**Computed maximum zone-centre phonon frequency without LO shift and lattice parameter a of crystals of space group P6_3mc that contain tellurium**

We calculated maximum zone-centre phonon frequency without LO shift and lattice parameter a for 6 crystals of space group P6_3mc that contain tellurium with LDA in CP2K 2026.2, and the results are collected in the table below.

| crystal | max. phonon at Γ, no LO shift (cm⁻¹) | a (Å) |
|---|---|---|
| Ga2TeSe | 295.90 | 3.89 |
| HgPbTe2 | 144.42 | 4.53 |
| ZnPbTe2 | 214.79 | 4.26 |
| Al2TeSe | 447.18 | 3.87 |
| MoTeSe | 325.08 | 3.39 |
| In2TeSe | 216.78 | 4.13 |

In most cases a larger lattice parameter a goes along with a lower maximum zone-centre phonon frequency without LO shift. Compare Al2TeSe with MoTeSe: Al2TeSe has the larger lattice parameter a, 3.87 Å against 3.39 Å, and still its maximum zone-centre phonon frequency without LO shift is higher, 447.18 cm⁻¹ against 325.08 cm⁻¹.